Computed density, elastic constant C44 and shear modulus across a set of crystals of space group P6_3/mmc

Listed here are 14 crystals of space group P6_3/mmc together with their density, elastic constant C44 and shear modulus, which were obtained from MACE-MPA-0 calculations in MACE.

| crystal | density (g/cm³) | C44 (GPa) | shear modulus (GPa) |
|---|---|---|---|
| Nb4Al3C6 | 5.9 | 143.77 | 128 |
| Ti2RuC | 6.8 | 17.25 | 48 |
| NaTaO2 | 8.9 | 94.55 | 107 |
| YAlCo3Si | 6.3 | 82.40 | 75 |
| GdZnTl | 10.1 | 41.12 | 39 |
| MnGaFe | 7.8 | 40.06 | 64 |
| Ta2Al3C4 | 8.0 | 125.45 | 125 |
| LuAl3 | 5.7 | 52.44 | 31 |
| Hf3AlC2 | 10.6 | 110.05 | 117 |
| GaInS3 | 4.3 | 33.15 | 28 |
| Mn2W | 13.0 | 89.73 | 90 |
| VBeN2 | 4.8 | 70.22 | 92 |
| CoCuPt | 13.2 | 14.87 | 32 |
| Cr2AlB | 5.1 | 126.97 | 112 |

Moving to entries with a higher shear modulus, one usually finds that the elastic constant C44 is higher as well. This does not hold for Ti2RuC compared with LuAl3. With a higher shear modulus, 48 GPa versus 31 GPa, Ti2RuC nonetheless has a lower elastic constant C44, 17.25 GPa versus 52.44 GPa. A further counterexample is given by CoCuPt relative to GaInS3. Here the higher shear modulus belongs to CoCuPt (32 GPa vs. 28 GPa), and yet CoCuPt has a lower elastic constant C44, 14.87 GPa as opposed to 33.15 GPa. On average, crystals that contain carbon (4 of them) show a shear modulus of 104 GPa, and the others one of 67 GPa. Across the table, the shear modulus ranges from 28 GPa for GaInS3 to 128 GPa for Nb4Al3C6.